The mean nearest-neighbour distance and density given here for 9 crystals with the rock-salt structure are computed values. They come from vdW-DF3-opt1 calculations carried out with Quantum ESPRESSO 7.5. The mean atomic mass is derived from the formula of each crystal. It is not an output of the calculations.

```
crystal  mean nearest-neighbour distance (Å)  mean atomic mass (u)  density (g/cm³)
HfN                                     2.25                  96.2             14.0
HgSe                                    2.86                 139.8             10.0
GaN                                     2.12                  41.9              7.3
LaS                                     2.91                  85.5              5.7
MgTe                                    2.96                  76.0              4.9
YS                                      2.74                  60.5              4.9
AlAs                                    2.64                  51.0              4.6
MgSe                                    2.72                  51.6              4.3
AlN                                     2.03                  20.5              4.1
```

In this table, mean atomic mass and mean nearest-neighbour distance mostly rise together. A few crystals may depart from this. An example against the trend is HfN. Its mean atomic mass of 96.2 u exceeds the 60.5 u of YS. Its mean nearest-neighbour distance of 2.25 Å is nonetheless smaller than that of YS, which is 2.74 Å. The tendency also fails for HgSe compared with MgTe. The mean atomic mass is 139.8 u for HgSe and 76.0 u for MgTe, so HgSe has the higher mean atomic mass. The mean nearest-neighbour distance is 2.86 Å for HgSe and 2.96 Å for MgTe, so that of HgSe is smaller. Of all crystals listed, MgTe has the largest mean nearest-neighbour distance (2.96 Å). AlN has the smallest mean nearest-neighbour distance (2.03 Å).